For 13 crystals of two elements, minimum direct gap and formation energy were calculated with AM05 in VASP. The table sums up what came out.

```
crystal             minimum direct gap (eV)  formation energy (eV/atom)
ZnTe (zinc blende)                     1.26                      -0.414
Mg3Sb2 (P-3m1)                         1.06                      -0.336
HfS2 (Pca2_1)                          1.38                      -1.395
TiS2 (Pca2_1)                          0.41                      -1.086
MoSn2 (P6_222)                         0.35                       0.087
RuAs2 (Pnnm)                           0.81                      -0.418
SiGe (Cm)                              0.95                       0.016
SiGe3 (P-3m1)                          0.26                       0.015
ZrS2 (Pca2_1)                          1.14                      -1.416
SiGe3 (P3m1)                           0.23                       0.024
GeTe (R3m)                             0.56                      -0.094
HfC (zinc blende)                      0.20                      -0.249
Y2Se3 (P-3m1)                          1.54                      -1.742
```

Of all the crystals listed, Y2Se3 has the largest minimum direct gap (1.54 eV) and HfC the smallest (0.20 eV). Sorting by formation energy mostly sorts by minimum direct gap in reverse: crystals with a higher formation energy generally show a smaller minimum direct gap. Mg3Sb2 and TiS2 are a case where it does not hold. Mg3Sb2 has -0.336 eV/atom for formation energy and TiS2 has -1.086 eV/atom, yet the minimum direct gap of Mg3Sb2 is larger, at 1.06 eV against 0.41 eV. In TiS2 0.41 eV, ZrS2 1.14 eV, HfS2 1.38 eV, where only one element changes down a group, the minimum direct gap increases step by step.